## Computed minimum direct gaps of crystals of two elements

For 9 crystals of two elements, the table gives the minimum direct gaps. The values come from calculations with PBE+D3, carried out in GPAW 26.7.0. The crystal structures had been relaxed beforehand with a different method, PBE+D3(BJ). The mean atomic mass in the table comes from the chemical formula, not from the calculations.

| crystal | structure | mean atomic mass (u) | minimum direct gap (eV) |
|---|---|---|---|
| BeBr2 | Ibam | 56 | 5.52 |
| H2O | I4_1/amd | 6 | 5.65 |
| As2O3 | P2_1/c | 40 | 3.83 |
| SbI3 | R-3 | 126 | 2.01 |
| CdCl2 | fluorite | 61 | 2.44 |
| In2Te5 | Cmc2_1 | 124 | 0.81 |
| InTe | R3m | 121 | 0.22 |
| PbO | Pbcm | 112 | 2.14 |
| As2Te3 | C2/m | 107 | 0.44 |

As a rule, a higher mean atomic mass goes with a smaller minimum direct gap, though the rule need not hold for every pair. The tendency does not hold for SbI3 and InTe. Although the mean atomic mass is higher for SbI3, at 126 u compared with 121 u, its minimum direct gap of 2.01 eV is larger than the 0.22 eV of InTe.

Of the crystals in the table, 3 contain tellurium. Their minimum direct gap averages 0.49 eV, against 3.60 eV for the others. Of all crystals in the table, H2O has the largest minimum direct gap, at 5.65 eV. The smallest minimum direct gap belongs to InTe, at 0.22 eV.